The band gaps listed here for 6 crystals that contain yttrium are calculated values. We obtained them with WC in GPAW 26.7.0. The structures used here are not relaxed with the same method. They were relaxed earlier with r2SCAN. Unlike the other columns, the mean atomic mass does not come from the calculations but from the formula of each crystal.

| crystal | structure | mean atomic mass (u) | band gap (eV) |
|---|---|---|---|
| LuY | P-3m1 | 131.94 | 0.0 |
| LaY2Cd3 | P-3m1 | 108.99 | 0.0 |
| YNi3 | R-3m | 66.25 | 0.0 |
| Y2H2C | I-4m2 | 38.37 | 0.5 |
| YAl3InN5 | Imm2 | 35.47 | 1.4 |
| Y4Zr3HfO14 | R-3m | 46.90 | 2.9 |

The band gap and the mean atomic mass mostly move in opposite directions: a larger band gap usually comes with a lower mean atomic mass. Compare Y4Zr3HfO14 with Y2H2C. Although Y4Zr3HfO14 has the larger band gap (2.9 eV, against 0.5 eV), its mean atomic mass of 46.90 u is higher than the 38.37 u of Y2H2C.